**Table of lattice parameter a, basal-plane phonon-limited resistivity at 300 K and c-axis product of resistivity and mean free path for crystals of the WC type**

Listed here are 15 crystals of the WC type with their lattice parameter a, basal-plane phonon-limited resistivity at 300 K and c-axis product of resistivity and mean free path. The values were calculated with r2SCAN, using the unnamed plane-wave code.

| crystal | a (Å) | basal-plane phonon-limited resistivity at 300 K (μΩ cm) | c-axis product of resistivity and mean free path (×10⁻¹⁶ Ω m²) |
|---|---|---|---|
| VS | 3.14 | 21 | 6.76 |
| MoSb | 3.57 | 24 | 14.49 |
| LiAg | 2.91 | 6 | 10.80 |
| TiAl | 2.87 | 38 | 11.33 |
| CuPt | 2.71 | 4 | 13.66 |
| AlNi | 2.72 | 7 | 6.43 |
| MoC | 2.91 | 8 | 20.21 |
| AgPt | 2.79 | 4 | 13.92 |
| GaAg | 2.99 | 13 | 10.58 |
| LiPt | 2.74 | 3 | 33.53 |
| NbS | 3.30 | 24 | 6.19 |
| MoP | 3.24 | 13 | 9.19 |
| ZnPt | 2.87 | 7 | 7.26 |
| WP | 3.23 | 13 | 8.18 |
| MoGe | 3.21 | 22 | 13.68 |

A larger lattice parameter a generally goes with a higher basal-plane phonon-limited resistivity at 300 K in this table, with some exceptions. Compared with TiAl, MoP has the larger lattice parameter a (3.24 Å against 2.87 Å) and yet the lower basal-plane phonon-limited resistivity at 300 K (13 μΩ cm against 38 μΩ cm). The 4 crystals that contain platinum have a mean lattice parameter a of 2.78 Å, against 3.10 Å for the others.